Elemental crystals: calculated Fermi velocity and mean nearest-neighbour distance

Below we give the Fermi velocity and mean nearest-neighbour distance for 7 elemental crystals, as calculated with PBE+D3 in CP2K 2026.2.

```
crystal,mean Fermi velocity (×10⁵ m/s),mean nearest-neighbour distance (Å)
Se (Pm-3m),16.14,2.815
Ga (fcc),15.33,2.969
Sb (Pm-3m),15.66,3.112
Sb (hcp),10.31,3.138
Mg (hcp),11.16,3.175
In (bcc),14.13,3.277
Lu (hcp),3.27,3.340
```

With 3.340 Å, Lu reaches the largest mean nearest-neighbour distance of the set. Se marks the other end with 2.815 Å. The mean nearest-neighbour distance and the Fermi velocity run in opposite directions: where the mean nearest-neighbour distance is larger, the Fermi velocity is usually lower. In and Sb (hcp) illustrate a departure: the mean nearest-neighbour distance is 3.277 Å for In and 3.138 Å for Sb (hcp), but the Fermi velocity of In (14.13 ×10⁵ m/s) is higher than that of Sb (hcp) (10.31 ×10⁵ m/s).